The c-axis Drude plasma energy and volume per atom shown below were computed for 7 crystals that contain iron using PBEsol in VASP. The mean atomic mass simply reflects the formula of each crystal and is not a calculated result.

```
crystal,c-axis Drude plasma energy (eV),mean atomic mass (u),volume per atom (Å³)
FePd3 (P4/mmm),5.04,93.8,13.895
Fe2CoNi (I4/mmm),5.39,57.3,10.771
FeCoPd (I4mm),4.84,73.7,12.336
FeCu (P4/mmm),6.52,59.7,11.261
LaFeGe3 (I4mm),3.91,82.5,18.282
CaFe2As2 (I4/mmm),3.81,60.3,15.798
FeCo (P4/nmm),5.37,57.4,10.798
```

The c-axis Drude plasma energy ranges from 3.81 eV for CaFe2As2 to 6.52 eV for FeCu. In most cases, a crystal with a higher c-axis Drude plasma energy than another has a smaller volume per atom. An example of an exception is provided by FePd3 and FeCoPd. The c-axis Drude plasma energy is higher for FePd3 (5.04 eV) than for FeCoPd (4.84 eV), but the volume per atom is larger for FePd3, at 13.895 Å³ against 12.336 Å³.